Using GPAW 26.7.0 with WC, we calculated the density and density of states near the Fermi level of 18 crystals that contain iron. The table summarises these values. The mean atomic mass is not a calculated result. It follows directly from the chemical formula.

| crystal | structure | density (g/cm³) | DOS within 0.2 eV of the Fermi level (states/eV per atom) | mean atomic mass (u) |
|---|---|---|---|---|
| FeB2 | P6/mmm | 5.995 | 0.8 | 25.82 |
| AlFe2Si | Heusler | 6.389 | 0.8 | 41.69 |
| VAlFe2 | Heusler | 6.928 | 0.1 | 47.40 |
| CrAlFe2 | Heusler | 7.131 | 1.2 | 47.67 |
| FeNiP | P-62m | 7.529 | 0.6 | 48.50 |
| MnFe2Si | Heusler | 7.575 | 1.0 | 48.68 |
| GaFe3N | Pm-3m | 8.215 | 1.1 | 50.25 |
| CrFe3 | R-3m | 8.279 | 1.1 | 54.88 |
| CrFe3 | P4/mmm | 8.240 | 1.0 | 54.88 |
| CrFe3 | P-6m2 | 8.818 | 1.3 | 54.88 |
| FeNi3 | Cu3Au type | 8.973 | 0.7 | 57.98 |
| GaFe3 | P6_3/mmc | 8.376 | 0.8 | 59.31 |
| InFe6Si | R-3m | 8.306 | 0.8 | 59.75 |
| CaFe2As2 | I4/mmm | 6.263 | 0.5 | 60.32 |
| Fe3Sn | P6_3/mmc | 8.930 | 0.7 | 71.56 |
| FeRu | CsCl type | 10.398 | 1.3 | 78.46 |
| FeNiSb | P-62m | 8.971 | 0.9 | 78.77 |
| FeNiAu2 | P4/mmm | 14.753 | 0.7 | 127.12 |

Crystals with a higher density mostly have a higher mean atomic mass as well, although this is a tendency rather than a strict rule. Compare GaFe3N with CaFe2As2. Although the density of GaFe3N (8.215 g/cm³) is higher than that of CaFe2As2 (6.263 g/cm³), the mean atomic mass of GaFe3N (50.25 u) is lower than that of CaFe2As2 (60.32 u). At first sight it may seem odd that CaFe2As2 is less dense than GaFe3N although its atoms are heavier. The explanation is that they take up more room, with a volume per atom of 15.993 Å³ against 10.158 Å³. Since density is mean atomic mass divided by volume per atom, this is the whole reason. Among these crystals, FeNiAu2 has the highest density, at 14.753 g/cm³, and FeB2 the lowest density, at 5.995 g/cm³.